**Crystals of space group P4/nmm that contain germanium and their calculated density of states near the Fermi level and volume per atom**

I used GPAW with r2SCAN to calculate the density of states near the Fermi level and volume per atom of 8 crystals of space group P4/nmm that contain germanium, and the table lists the results. The column of mean atomic masses is derived from the formulas alone.

| crystal | mean atomic mass (u) | DOS within 0.2 eV of the Fermi level (states/eV per atom) | volume per atom (Å³) |
|---|---|---|---|
| NaAlGe | 41 | 0.098 | 21.18 |
| TaPtGe | 150 | 0.645 | 17.03 |
| TaPdGe | 120 | 0.622 | 16.88 |
| ZrCuGe2 | 75 | 0.397 | 16.48 |
| CaBe2Ge2 | 41 | 0.122 | 15.91 |
| Be2CdGe2 | 55 | 0.205 | 15.58 |
| VPdGe | 77 | 0.901 | 14.91 |
| Cu2Ge | 67 | 0.331 | 13.65 |

The volume per atom does not follow the density of states near the Fermi level in any evident way here. Of the crystals in the table, NaAlGe has the largest volume per atom (21.18 Å³) and Cu2Ge the smallest (13.65 Å³).